SevenNet 0.13.0 calculations with SevenNet-l3i5 gave the formation energy and volume per atom of the 17 crystals of space group R3 that contain silicon tabulated below.

| crystal | formation energy (eV/atom) | volume per atom (Å³) |
|---|---|---|
| ZnCuSi2O6 | -1.905 | 9.216 |
| Zr3Si3N8 | -1.111 | 11.913 |
| Co3IrSi4 | -0.607 | 11.616 |
| FeCo3Si4 | -0.605 | 10.914 |
| Co3NiSi4 | -0.598 | 10.980 |
| Co3RuSi4 | -0.592 | 11.514 |
| MnFeCo6Si8 | -0.591 | 10.964 |
| Co8Si7Ge | -0.579 | 11.081 |
| CrFeCo6Si8 | -0.570 | 11.068 |
| Ir8Si7Ge | -0.546 | 13.659 |
| FeNi3Si4 | -0.498 | 11.275 |
| Co3WSi4 | -0.465 | 12.084 |
| Ni6IrRuSi6Ge2 | -0.444 | 12.489 |
| Fe4Si3Ge | -0.433 | 11.338 |
| SiGe7 | 0.115 | 21.396 |
| Si7Ge | 0.176 | 18.916 |
| Si3Pb3N8 | 0.233 | 13.224 |

A larger volume per atom tends to go with a higher formation energy. The tendency fails for Zr3Si3N8 compared with CrFeCo6Si8: volume per atom 11.913 Å³ against 11.068 Å³, yet formation energy -1.111 eV/atom against -0.570 eV/atom, so its formation energy is lower despite its larger volume per atom. The volume per atom is largest for SiGe7 and smallest for ZnCuSi2O6, at 21.396 Å³ and 9.216 Å³.